Values of formation energy and maximum zone-centre phonon frequency without LO shift for 19 crystals that contain molybdenum are given below. They were computed with the unnamed plane-wave code using PBEsol.

| crystal | structure | formation energy (eV/atom) | max. phonon at Γ, no LO shift (cm⁻¹) |
|---|---|---|---|
| MoPbO5 | Amm2 | -1.3607 | 905.84 |
| VMoN2 | P-3m1 | -0.9476 | 645.45 |
| W2MoS9 | Cmmm | -0.0757 | 461.97 |
| V5Mo3 | P4/mmm | -0.1053 | 303.74 |
| RhMo3 | P-6m2 | 0.1456 | 239.08 |
| W3MoSi8 | P2/m | -0.4888 | 446.08 |
| Ta2WMoC4 | Amm2 | -0.2427 | 706.79 |
| CaMoO4 | I4_1/a | -2.5936 | 878.82 |
| TiMo2SnS8 | C2/m | -0.7440 | 384.11 |
| AlIrWMo | Pmmm | -0.2593 | 347.02 |
| Ti3MoCN3 | Amm2 | -1.3549 | 733.76 |
| CoCuRhMo | I-4m2 | 0.0634 | 249.50 |
| CoNiCuMo | I-4m2 | 0.0834 | 268.78 |
| WMoN2 | R3 | -0.5012 | 636.53 |
| Ta3Mo2 | I4/mmm | -0.1668 | 232.83 |
| HfTi2MoN4 | P4mm | -1.4793 | 622.44 |
| ScNbMo2 | P2/m | 0.0950 | 286.17 |
| BaMoO4 | I4_1/a | -2.5990 | 892.44 |
| W3Mo2N5 | P-6m2 | -0.3822 | 503.16 |

- A higher formation energy mostly goes with a lower maximum zone-centre phonon frequency without LO shift.
- Ta2WMoC4 departs from the tendency relative to TiMo2SnS8: formation energy -0.2427 eV/atom against -0.7440 eV/atom, maximum zone-centre phonon frequency without LO shift 706.79 cm⁻¹ against 384.11 cm⁻¹. Its maximum zone-centre phonon frequency without LO shift is thus higher although its formation energy is higher.
- Mean maximum zone-centre phonon frequency without LO shift: 892.37 cm⁻¹ for the 3 crystals that contain oxygen, 441.71 cm⁻¹ for the rest.
- Maximum zone-centre phonon frequency without LO shift ranges from 232.83 cm⁻¹ for Ta3Mo2 to 905.84 cm⁻¹ for MoPbO5.